Band gap, ionisation energy and electron affinity of films that contain sulfur

Listed below are 9 films that contain sulfur together with their band gap, ionisation energy and electron affinity. All values were obtained from RPBE calculations performed in VASP. The crystal structures were relaxed beforehand with PBEsol.

\begin{tabular}{lrrrrr}
\hline
crystal & crystal structure & film & band gap (eV) & ionisation energy (eV) & electron affinity (eV) \\
\hline
BaSeS3(001) & P2\_1/m & 20.4 Å & 1.110 & 4.84 & 3.7 \\
Ge2SeS(010) & Cm & 3.8 Å & 1.081 & 4.85 & 3.8 \\
Cd3Te2S(110) & – & 14 Å, S at the surface & 1.010 & 5.24 & 4.2 \\
In2TeS(100) & Pmn2\_1 & 8.4 Å & 0.872 & 5.28 & 4.4 \\
Zn2SeS(11-20) & R3m & 5.8 Å & 2.251 & 5.69 & 3.4 \\
CdHgS2(100) & Pmn2\_1 & 4.2 Å & 1.969 & 5.77 & 3.8 \\
TiSnS4(110) & Imma & 10.0 Å & 0.939 & 6.12 & 5.2 \\
In2S3(0001) & R-3c & 8.8 Å & 1.912 & 6.78 & 4.9 \\
Ti5S2O8(001) & – & 12 Å, S at the surface & 0.972 & 6.80 & 5.8 \\
\hline
\end{tabular}

- Zn2SeS(11-20) shows the largest band gap in the set, 2.251 eV, while In2TeS(100) shows the smallest, 0.872 eV.
- Across the table, the band gap mostly falls as the electron affinity rises, though not in every case.
- One case that departs from this is In2S3(0001), whose electron affinity of 4.9 eV exceeds the 3.8 eV of Ge2SeS(010), while its band gap of 1.912 eV is larger than the 1.081 eV of Ge2SeS(010).